We calculated mean nearest-neighbour distance and minimum direct gap for 10 sheets that contain chlorine with PBE+D3(BJ), using GPAW 26.7.0, and put the results in the table below.

| crystal | form | mean nearest-neighbour distance (Å) | minimum direct gap (eV) |
|---|---|---|---|
| TiAsCl | 3 layers | 2.50 | 0.74 |
| Sb2I3Cl3 | single layer | 2.82 | 2.51 |
| Hf2PS2Cl | single layer | 2.53 | 0.35 |
| CuCl | 2 layers | 2.17 | 2.35 |
| LuVAs2Cl2 | 2 layers | 2.45 | 0.45 |
| TiPbCl6 | 2 layers | 2.42 | 1.96 |
| ZrPCl | 3 layers | 2.58 | 0.71 |
| MgCl2 | 2 layers | 2.50 | 5.97 |
| Li2Mo6P3Cl3 | single layer | 2.51 | 0.18 |
| BiClO | 2 layers | 2.57 | 3.18 |

The range of minimum direct gap runs from 0.18 eV for Li2Mo6P3Cl3 up to 5.97 eV for MgCl2. There's no obvious trend connecting minimum direct gap with mean nearest-neighbour distance in these data. Of the crystals listed, 3 contain phosphorus. Their minimum direct gap averages 0.41 eV, against 2.45 eV for the remaining ones.